The following table gives the band gap and effective electron mass for 7 crystals of four elements. Every entry is the result of a PBE calculation performed with CP2K. The atomic positions and cell shapes are those obtained by an earlier relaxation with LDA.

| crystal | structure | band gap (eV) | electron mass (mₑ) |
|---|---|---|---|
| Li2TaNbO6 | R-3 | 3.0 | 0.6 |
| TiZnWO6 | Cm | 2.7 | 1.5 |
| Al3GaInN5 | R3m | 2.6 | 0.4 |
| Cs2In2Br3F3 | R3m | 2.4 | 0.6 |
| Lu3GaInN5 | R3m | 1.2 | 0.4 |
| Al2Ga2In3P7 | R3m | 1.1 | 0.1 |
| Al5SbAs3P | R3m | 0.4 | 0.3 |

The band gap ranges from 0.4 eV for Al5SbAs3P to 3.0 eV for Li2TaNbO6. There is a tendency, though not a strict one, for the band gap to increase with the effective electron mass. Consider TiZnWO6 and Li2TaNbO6. The effective electron mass is 1.5 mₑ for TiZnWO6 and 0.6 mₑ for Li2TaNbO6, so TiZnWO6 has the larger effective electron mass. Its band gap, however, is smaller: 2.7 eV, as against 3.0 eV. Averaged over the 3 crystals that contain aluminium, the band gap is 1.4 eV. For the remaining crystals the mean is 2.3 eV.